Films that contain oxygen compared by band gap and electron affinity

The table lists 14 films that contain oxygen with their band gap and electron affinity. We calculate all values with HSE06 in the unnamed code. Before these calculations we relax all structures with PBEsol.

| crystal | crystal structure | film | band gap (eV) | electron affinity (eV) |
|---|---|---|---|---|
| PbO2(100) | Pbcn | 7.6 Å | 1.3 | 7.3 |
| GeO2(0001) | P3_121 | 17.1 Å | 5.1 | 4.6 |
| TiO2(001) | I4_1/amd | 14.3 Å | 2.8 | 4.3 |
| CoAgO2(11-20) | P6_3/mmc | 7.1 Å | 1.8 | 3.9 |
| La2MgHfSeO5(11-20) | – | 11 Å, Se at the surface | 3.8 | 3.8 |
| Cd2H2BrClO2(11-20) | P3m1 | 7.4 Å | 4.2 | 3.7 |
| ZrGe2O6(10-11) | – | 12 Å, O at the surface | 5.0 | 3.3 |
| ZrTiO4(001) | P2/c | 10.2 Å | 3.9 | 3.2 |
| TiSiN2O(010) | Cc | 8.7 Å | 2.9 | 2.9 |
| Sc2O3(0001) | P-3m1 | 5.5 Å | 5.7 | 2.5 |
| GdNbO4(001) | I4_1/a | 5.5 Å | 5.7 | 2.4 |
| SrTiO3(100) | I4/mcm | 5.5 Å | 4.8 | 1.7 |
| Sr2ZrHfO6(100) | I4/m | 11.5 Å | 5.3 | 1.6 |
| La2MgHfO6(11-20) | – | 11 Å, O at the surface | 5.2 | 1.5 |

The band gap and the electron affinity tend to move in opposite directions. A larger band gap usually goes with a smaller electron affinity. TiSiN2O(010) has a band gap of 2.9 eV and an electron affinity of 2.9 eV. GeO2(0001) has a larger band gap, 5.1 eV. Its electron affinity, 4.6 eV, is nonetheless larger. This pair goes against the trend. Group the crystals. Those that contain hafnium (3 of them) average 2.3 eV in electron affinity. The remaining ones average 3.6 eV.